Below are the mean nearest-neighbour distance and effective electron mass of 9 crystals of space group Amm2. They were calculated with VASP, using SCAN. The mean atomic mass required no calculation. It was determined from the formula of each crystal.

```
crystal    mean atomic mass (u)  mean nearest-neighbour distance (Å)  electron mass (mₑ)
MgZnCd2O4                    47                               2.0133               0.194
MgZn3O4                      36                               1.9389               0.253
TaSbO5                       55                               1.9176               0.473
KZr2AlO6                     34                               1.9581               0.610
SrTiO3                       37                               2.0711               0.620
CaTiO3                       27                               1.9948               0.710
BaZr2SnO6                    53                               2.1340               0.718
BaCaZr2O6                    46                               2.1593               0.741
BaTiO3                       47                               2.0749               0.752
```

BaCaZr2O6 had the largest mean nearest-neighbour distance in the table (2.1593 Å), and TaSbO5 had the smallest mean nearest-neighbour distance (1.9176 Å). A larger effective electron mass generally went together with a larger mean nearest-neighbour distance.

One exception was TaSbO5: its effective electron mass was larger than that of MgZnCd2O4 (0.473 mₑ against 0.194 mₑ), yet its mean nearest-neighbour distance was smaller (1.9176 Å against 2.0133 Å). For CaTiO3 1.9948 Å, SrTiO3 2.0711 Å, BaTiO3 2.0749 Å, in which one element moved down its group, the mean nearest-neighbour distance went up at every step.